Calculated mean nearest-neighbour distance, density and formation energy of crystals of space group R3m that contain palladium

The table below lists the mean nearest-neighbour distance, density and formation energy of 6 crystals of space group R3m that contain palladium, calculated with LDA in SIESTA 5.4.2. The column with the mean atomic mass is derived from the formula and not from any calculation.

| crystal | mean nearest-neighbour distance (Å) | mean atomic mass (u) | density (g/cm³) | formation energy (eV/atom) |
|---|---|---|---|---|
| Ni2PdPt | 2.4749 | 104.7 | 13.895 | 0.06 |
| CoNi2Pd | 2.4339 | 70.7 | 10.453 | 0.11 |
| FeNi2Pd | 2.4570 | 69.9 | 10.140 | 0.09 |
| NiPd3Te4 | 2.5706 | 111.0 | 8.732 | -0.18 |
| Y2Pd2SiTe | 2.6774 | 91.1 | 7.026 | -1.05 |
| PdSnSb2 | 2.6444 | 117.2 | 6.546 | 0.06 |

With 13.895 g/cm³, the density of Ni2PdPt is the highest in the table. That of PdSnSb2, 6.546 g/cm³, is the lowest. The table shows a tendency for the mean nearest-neighbour distance to be smaller in crystals whose density is higher. Ni2PdPt and CoNi2Pd run against this tendency. Ni2PdPt has the higher density of the two (13.895 g/cm³ and 10.453 g/cm³), while its mean nearest-neighbour distance is larger (2.4749 Å and 2.4339 Å).